**Table of mean nearest-neighbour distance and density for crystals that contain oxygen**

The data cover 15 crystals that contain oxygen. Their mean nearest-neighbour distance and density were computed in UPET 0.3.1 at the PET-OMat-S level. Unlike the other columns, the mean atomic mass is fixed by the formula.

| crystal | structure | mean nearest-neighbour distance (Å) | density (g/cm³) | mean atomic mass (u) |
|---|---|---|---|---|
| SrEuO2 | P2/m | 2.55 | 6.6 | 67.9 |
| TaInSn2O6 | P4/mmm | 2.16 | 7.4 | 62.9 |
| NaLiTa2O4 | P-3m1 | 2.17 | 9.1 | 57.0 |
| LuScO3 | P3m1 | 2.16 | 7.4 | 53.6 |
| BaSrTiSnO6 | I-4 | 2.16 | 6.0 | 48.8 |
| TeO3 | R-3c | 1.95 | 6.0 | 43.9 |
| SrHfAl2O6 | Imm2 | 1.97 | 6.5 | 41.6 |
| NiO | R-3m | 2.11 | 6.6 | 37.3 |
| Y2Si2O7 | C2/m | 1.76 | 3.9 | 31.5 |
| Na2MoO4 | spinel | 1.97 | 3.5 | 29.4 |
| AlAsO4 | I-4 | 1.72 | 2.7 | 27.7 |
| SiGeO4 | Ima2 | 1.66 | 2.2 | 27.5 |
| NaCrO2 | R-3m | 2.14 | 4.1 | 26.7 |
| SiO2 | Cc | 1.62 | 2.1 | 20.0 |
| MgO2 | rutile | 2.02 | 2.6 | 18.8 |

Among these crystals, the density is highest for NaLiTa2O4 (9.1 g/cm³). It is lowest for SiO2 (2.1 g/cm³). The density mostly rises with the mean atomic mass. Crystals with a higher mean atomic mass usually show a higher density. BaSrTiSnO6 and NiO form an exception. The mean atomic mass of BaSrTiSnO6 is 48.8 u, against 37.3 u for NiO. The density of BaSrTiSnO6 is 6.0 g/cm³, which is lower than the 6.6 g/cm³ of NiO. The lower density of BaSrTiSnO6 comes from the room its atoms take up. Its volume per atom is 13.483 Å³, against 9.431 Å³ for NiO. The heavier atoms of BaSrTiSnO6 do not offset this. Density is mass over volume, so this is the entire reason. SrEuO2 and NaLiTa2O4 form one more exception. With 67.9 u, SrEuO2 has a higher mean atomic mass than NaLiTa2O4 with 57.0 u. Even so, SrEuO2 has a lower density, at 6.6 g/cm³ against 9.1 g/cm³. Heavier atoms would raise the density of SrEuO2. A larger volume per atom lowers it again. The volume per atom is 17.025 Å³ for SrEuO2 and 10.421 Å³ for NaLiTa2O4. The volume wins, and SrEuO2 is the less dense of the two. Among the crystals, 3 contain silicon. Their mean density is 2.7 g/cm³, against 5.7 g/cm³ for the rest.